**Calculated densities of states near the Fermi level of crystals that contain niobium**

Using VASP at the AM05 level, we obtained the densities of states near the Fermi level of 6 crystals that contain niobium, as listed below. Each structure had been relaxed with PBEsol before the present calculations. The column of mean atomic masses follows from the composition alone and required no calculation.

```
crystal,structure,DOS within 0.2 eV of the Fermi level (states/eV per atom),mean atomic mass (u)
NbW,Cmmm,0.605,138.37
NbSnPb2O6,P4/mmm,0.337,72.20
HfNbMo2N4,P2/m,0.405,64.92
HfNb3N4,R-3m,0.395,64.15
NbSi2,P6_422,0.391,49.69
Sr2TiNbO6,P4/mmm,0.207,41.20
```

There is a clear tendency for the density of states near the Fermi level to be higher in crystals whose mean atomic mass is higher. Exceptions do occur. NbSnPb2O6 has a higher mean atomic mass than HfNb3N4 (72.20 u against 64.15 u), yet its density of states near the Fermi level is lower (0.337 states/eV per atom against 0.395 states/eV per atom).

Whether each of these crystals can actually be made is not established by such calculations. Some are known only on paper.